The table below lists the bulk modulus, volume per atom, minimum optical phonon frequency and maximum zone-centre phonon frequency without LO shift of 13 crystals of space group Pm, all calculated with SevenNet-0 in SevenNet.

```
crystal      bulk modulus (GPa)  volume per atom (Å³)  min. optical phonon at Γ (cm⁻¹)  max. phonon at Γ, no LO shift (cm⁻¹)
Ge3Sn2Pb3                    37                34.660                               25                                 189.6
AlInBiAs                     42                31.039                               35                                 285.1
Pd4PtRuSi3                  162                14.490                               36                                 341.4
In8Sb3As2P3                  41                30.845                               38                                 284.2
Al6Sb2AsP3                   69                23.756                               50                                 417.8
Mg3Cu5O8                    113                11.882                               51                                 509.6
Pd3IrSi3Ge                  115                15.228                               62                                 329.1
HfSi5N8                     199                11.640                               65                                1061.6
CoPtSiGe                    154                14.067                               67                                 368.5
Co3Ni4PtSi4                 190                11.372                               74                                 374.2
Hf2Ta3CrSb2                 156                18.982                               80                                 211.1
Co2NiPtSi4                  175                12.716                               97                                 377.2
ZrSi2GeO8                   238                 9.656                              124                                 862.7
```

The highest bulk modulus in the table belongs to ZrSi2GeO8 (238 GPa), the lowest to Ge3Sn2Pb3 (37 GPa). The volume per atom tends to run against the bulk modulus. Crystals whose bulk modulus is higher mostly show a smaller volume per atom, though not in every case. Pd4PtRuSi3 is an exception: its bulk modulus is higher than that of Mg3Cu5O8 (162 GPa against 113 GPa), yet its volume per atom is larger, 14.490 Å³ against 11.882 Å³. Among the 3 crystals that contain arsenic, the mean bulk modulus is 51 GPa. The remaining crystals have a mean of 154 GPa.

Whether all of these crystals can be made is not something a calculation of this kind can show, and some are known only on paper.